# Point defects in crystals that contain phosphorus: calculated substitution energy and maximum gap near the Fermi level

Calculated values of substitution energy and maximum gap near the Fermi level are given below for 7 point defects in crystals that contain phosphorus. All were obtained with PBE in Quantum ESPRESSO 7.5.

| crystal | crystal structure | defect | substitution energy (eV) | max. gap near the Fermi level (eV) |
|---|---|---|---|---|
| Al2AsP | P-4m2 | Ga-doped, cell of 32 atoms | 0.37 | 1.269 |
| Ga3As2P | P3m1 | Zn-doped, cell of 24 atoms | 0.69 | 0.456 |
| Al2Ga3P5 | R3m | S-doped, cell of 30 atoms | 0.53 | 1.548 |
| Mg2PCl | R3m | Se-doped, cell of 28 atoms | 0.43 | 0.584 |
| Al5InP6 | Cm | Sn-doped, cell of 24 atoms | 1.97 | 1.083 |
| Ga5AsP4 | I-4 | Sb-doped, cell of 40 atoms | 0.70 | 1.195 |
| GaAlP2 | P-4m2 | In-doped, cell of 32 atoms | 0.94 | 1.591 |

No clear relation between the maximum gap near the Fermi level and the substitution energy is found in this table. The substitution energy is highest for Sn-doped Al5InP6, with 1.97 eV, and lowest for Ga-doped Al2AsP, with 0.37 eV.

The defects are neutral, and their energies are given for atoms exchanged with the pure elements.